The following table collects volumes per atom for 8 crystals of space group Imm2. These are calculated values, obtained with r2SCAN using the unnamed plane-wave code. Unlike the other columns, the mean atomic mass does not come from the calculations but from the formula of each crystal.

| crystal | mean atomic mass (u) | volume per atom (Å³) |
|---|---|---|
| AlCuAg | 66 | 14.32 |
| HfAu7Pt | 195 | 17.61 |
| Hf2Ti2NbN5 | 62 | 10.67 |
| InAsTeS2 | 76 | 30.31 |
| Zr3Mn3Ir3Si2Ge | 95 | 14.49 |
| HfNb3N4 | 64 | 11.10 |
| ScTa3Re2 | 160 | 17.97 |
| TiSnP2N6 | 31 | 13.31 |

There is a tendency in the table for the volume per atom to be larger where the mean atomic mass is higher. HfAu7Pt and InAsTeS2 are one example that goes against this tendency. HfAu7Pt has the higher mean atomic mass (195 u against 76 u), but its volume per atom is smaller: 17.61 Å³ against 30.31 Å³. The volume per atom ranges from 10.67 Å³ for Hf2Ti2NbN5 to 30.31 Å³ for InAsTeS2.